Computed change in volume per atom, substitution energy and distance to the site's neighbours across point defects in crystals that contain cadmium

Below are 8 point defects in crystals that contain cadmium with their change in volume per atom, substitution energy and distance to the site's neighbours, as calculated using UPET with PET-OMat-S.

```json
[
  {"crystal": "Cd2SiGeO6", "crystal structure": "R3", "defect": "Ga-doped, cell of 40 atoms", "change in volume (%)": 1.645, "substitution energy (eV)": 3.286, "mean distance to neighbours (Å)": 2.014},
  {"crystal": "MgZn2Cd2O5", "crystal structure": "R3m", "defect": "Ag-doped, cell of 30 atoms", "change in volume (%)": -0.624, "substitution energy (eV)": 2.590, "mean distance to neighbours (Å)": 2.251},
  {"crystal": "MgCdSn2O6", "crystal structure": "R3", "defect": "Tl-doped, cell of 40 atoms", "change in volume (%)": 0.757, "substitution energy (eV)": 1.644, "mean distance to neighbours (Å)": 2.378},
  {"crystal": "ZnCd2SeS2", "crystal structure": "P3m1", "defect": "Au-doped, cell of 24 atoms", "change in volume (%)": 0.789, "substitution energy (eV)": 1.979, "mean distance to neighbours (Å)": 2.586},
  {"crystal": "CdGeAs2", "crystal structure": "I-42d", "defect": "Sb-doped, cell of 40 atoms", "change in volume (%)": 1.565, "substitution energy (eV)": 0.688, "mean distance to neighbours (Å)": 2.668},
  {"crystal": "CdHClO", "crystal structure": "P6_3mc", "defect": "S-doped, cell of 32 atoms", "change in volume (%)": 0.917, "substitution energy (eV)": 2.561, "mean distance to neighbours (Å)": 2.669},
  {"crystal": "MnCdSe2", "crystal structure": "Cm", "defect": "Cl-doped, cell of 32 atoms", "change in volume (%)": 0.409, "substitution energy (eV)": -0.312, "mean distance to neighbours (Å)": 2.811},
  {"crystal": "CdHg5SeS5", "crystal structure": "P3m1", "defect": "Br-doped, cell of 36 atoms", "change in volume (%)": 1.855, "substitution energy (eV)": -0.673, "mean distance to neighbours (Å)": 3.040}
]
```

Change in volume per atom ranges from -0.624 % for Ag-doped MgZn2Cd2O5 up to 1.855 % for Br-doped CdHg5SeS5. There is no evident trend linking distance to the site's neighbours to change in volume per atom in the data below.